# Point defects in crystals that contain indium and their maximum gap near the Fermi level and maximum shift of a host atom

The table lists 10 point defects in crystals that contain indium. For each one it gives the maximum gap near the Fermi level and maximum shift of a host atom. All values were calculated with PBEsol in VASP.

| crystal | crystal structure | defect | max. gap near the Fermi level (eV) | max. shift of a host atom (Å) |
|---|---|---|---|---|
| TaInO4 | P2/c | In-on-Ta antisite, cell of 24 atoms | 3.42 | 0.21 |
| AlInO3 | R3c | Al vacancy, cell of 39 atoms | 2.36 | 0.30 |
| Ga3InO6 | R3 | Ga vacancy (site 2 of 3), cell of 39 atoms | 2.19 | 0.21 |
| Al3InP4 | P-43m | Li interstitial, cell of 33 atoms | 1.58 | 0.09 |
| ScInCu2O4 | P-3m1 | O vacancy (site 1 of 2), cell of 31 atoms | 1.44 | 0.32 |
| Al2InP3 | Imm2 | Al vacancy, cell of 29 atoms | 1.34 | 0.26 |
| In2Se3 | P6_1 | Se vacancy (site 1 of 3), cell of 29 atoms | 1.03 | 0.74 |
| Ga2InN3 | I-4m2 | N interstitial, +2% biaxial strain in the (001) plane, cell of 31 atoms | 0.82 | 0.64 |
| YSc3In2N6 | Amm2 | N vacancy (next to 1 In and 5 Sc), cell of 23 atoms | 0.71 | 0.38 |
| In2CdO4 | spinel | Cd-on-In antisite, cell of 28 atoms | 0.48 | 0.07 |

Of all crystals in the table, the In-on-Ta antisite in TaInO4 has the largest maximum gap near the Fermi level (3.42 eV). The Cd-on-In antisite in In2CdO4 has the smallest maximum gap near the Fermi level (0.48 eV). We find no clear link between maximum shift of a host atom and maximum gap near the Fermi level in this data. Take the 5 crystals that contain oxygen. On average, their maximum gap near the Fermi level is 1.98 eV. The other crystals average 1.10 eV.